Computed gap between filled and empty levels and maximum atomic spin moment of point defects in crystals that contain phosphorus

For 7 point defects in crystals that contain phosphorus, the gap between filled and empty levels and maximum atomic spin moment were calculated with SCAN, using VASP, and are given in the following table. The structures used here are those obtained earlier by relaxation with r2SCAN.

| crystal | crystal structure | defect | gap between filled and empty levels (eV) | max. spin moment of an atom (μB) |
|---|---|---|---|---|
| SiP | – | Si-on-P antisite (site 1 of 3), sheet, cell of 36 atoms | 1.00 | 0.252 |
| B6PN5 | R3 | O-doped, cell of 48 atoms | 1.44 | 0.410 |
| B2AsP | P-4m2 | H interstitial, cell of 33 atoms | 0.21 | 0.260 |
| Ga3AsP2 | Cm | Ga vacancy (site 4 of 6), cell of 35 atoms | 0.00 | 0.178 |
| CdP2 | Pna2_1 | P vacancy (site 1 of 2), cell of 23 atoms | 0.26 | 0.227 |
| BPO4 | I-4 | Sn-doped, cell of 30 atoms | 0.00 | 0.150 |
| In3AsP2 | Pmm2 | As interstitial, cell of 25 atoms | 0.02 | 0.239 |

A larger maximum atomic spin moment goes, as a rule, with a larger gap between filled and empty levels. Of the H interstitial in B2AsP and the Si-on-P antisite in SiP, it is the H interstitial in B2AsP that has the larger maximum atomic spin moment (0.260 μB, against 0.252 μB for the Si-on-P antisite in SiP). Its gap between filled and empty levels, however, is smaller: 0.21 eV against 1.00 eV. The 3 crystals that contain arsenic have a mean gap between filled and empty levels of 0.08 eV. For the remaining crystals the mean is 0.68 eV.